## Bulk modulus, elastic constant C33 and shear modulus in crystals that contain selenium

For 14 crystals that contain selenium, the table gives the bulk modulus, elastic constant C33 and shear modulus as calculated with vdW-DF-cx in SIESTA 5.4.2.

| crystal | structure | bulk modulus (GPa) | C33 (GPa) | shear modulus (GPa) |
|---|---|---|---|---|
| AlHgSbSe | R3m | 51.8 | 96.3 | 20.44 |
| SnSe2 | CdI2 type | 36.3 | 31.3 | 17.92 |
| Cd2HgSeS2 | P3m1 | 54.6 | 81.7 | 12.91 |
| SnSe2 | R-3m | 29.9 | 24.1 | 16.59 |
| MgZnSe2 | R-3m | 71.5 | 132.0 | 36.49 |
| In2CdSe4 | I-4 | 35.7 | 50.0 | 16.04 |
| GaInSe2 | R3m | 30.2 | 37.5 | 17.32 |
| Pb2SeS | R-3m | 54.4 | 78.1 | 30.44 |
| Ga3InTe2Se2 | P3m1 | 26.4 | 30.6 | 14.43 |
| CdSn2Se2S | P3m1 | 61.9 | 82.3 | 26.80 |
| CdHgSeS | P3m1 | 63.2 | 86.9 | 12.42 |
| Sb2Se3 | R-3m | 35.5 | 37.1 | 24.44 |
| InSe | R3m | 27.8 | 35.0 | 14.62 |
| RbSr3AsSe2 | P4/mmm | 34.2 | 102.4 | 18.18 |

The bulk modulus and the elastic constant C33 mostly go up together in this table. Compare Pb2SeS and RbSr3AsSe2. The bulk modulus of Pb2SeS is higher, 54.4 GPa against 34.2 GPa, but its elastic constant C33 is lower: 78.1 GPa against 102.4 GPa. We find the highest elastic constant C33 for MgZnSe2, at 132.0 GPa, and the lowest elastic constant C33 for SnSe2 (R-3m), at 24.1 GPa.